### Mean nearest-neighbour distance, band gap and density for crystals of three elements

The table lists mean nearest-neighbour distance, band gap and density for 8 crystals of three elements, calculated with r2SCAN in VASP.

| crystal | structure | mean nearest-neighbour distance (Å) | band gap (eV) | density (g/cm³) |
|---|---|---|---|---|
| ZrTiN2 | Cm | 2.15 | 0.000 | 6.3 |
| Cs2PdCl6 | Fm-3m | 2.63 | 1.621 | 3.5 |
| FeCo3Ni | R3m | 2.48 | 0.000 | 8.8 |
| Ta2WC3 | P-3m1 | 2.21 | 0.000 | 14.8 |
| ZrTi3O8 | Pm | 1.86 | 3.359 | 2.8 |
| HfNbO4 | P-4m2 | 2.05 | 0.000 | 8.5 |
| ZrHfSe4 | Cmmm | 2.63 | 0.240 | 6.2 |
| Ti3Si5C8 | P-4 | 1.92 | 1.319 | 3.5 |

Averaged over the 3 crystals that contain titanium, the band gap is 1.559 eV. Over the remaining crystals it is 0.372 eV. By and large, the crystals with the higher density are those with the smaller band gap.